A comparison of outward shift of the neighbours, maximum shift of a host atom and defect formation energy across bismuth vacancies

The table below lists the outward shift of the neighbours, maximum shift of a host atom and defect formation energy of 12 bismuth vacancies, all calculated with PBEsol in the unnamed plane-wave code.

| crystal | crystal structure | defect | mean outward shift of neighbours (Å) | max. shift of a host atom (Å) | defect formation energy (eV) |
|---|---|---|---|---|---|
| Ag2BiO3 | Pc | Bi vacancy (site 2 of 2), cell of 23 atoms | 0.55 | 1.25 | 4.879 |
| IrBiO4 | C2/c | Bi vacancy, cell of 35 atoms | -0.02 | 0.25 | 4.482 |
| YPdBi | half-Heusler | Bi vacancy, cell of 23 atoms | 0.08 | 0.08 | 3.770 |
| LaNiBi | half-Heusler | Bi vacancy, cell of 23 atoms | 0.22 | 0.22 | 3.466 |
| PtBi | NiAs type | Bi vacancy, cell of 47 atoms | 0.03 | 0.14 | 2.126 |
| Bi3SbTe6 | – | Bi vacancy (site 3 of 3), sheet, cell of 19 atoms | 0.20 | 2.56 | 2.025 |
| Ga4CdBi4S | Cm | Bi vacancy (site 3 of 4), cell of 29 atoms | -0.87 | 3.02 | 1.635 |
| Na3Bi | P6_3/mmc | Bi vacancy, cell of 23 atoms | 0.14 | 0.15 | 1.461 |
| Bi2Se | P-3m1 | Bi vacancy (site 2 of 4), cell of 35 atoms | 0.12 | 0.91 | 1.443 |
| Ge2BiSbTe5 | Cm | Bi vacancy, cell of 35 atoms | -0.02 | 0.51 | 1.289 |
| YBi | rock salt | Bi vacancy, cell of 31 atoms | 0.01 | 0.02 | 1.042 |
| SnBi | Imm2 | Bi vacancy, +2.4% biaxial strain in the (100) plane, cell of 31 atoms | -0.21 | 1.52 | 0.770 |

For these crystals, the outward shift of the neighbours and the maximum shift of a host atom seem to vary independently of each other. Of the crystals in the table, the Bi vacancy in Ga4CdBi4S has the largest maximum shift of a host atom (3.02 Å) and the Bi vacancy in YBi has the smallest maximum shift of a host atom (0.02 Å).

In these results the defects are neutral, and the energies correspond to atoms being exchanged with the pure elements.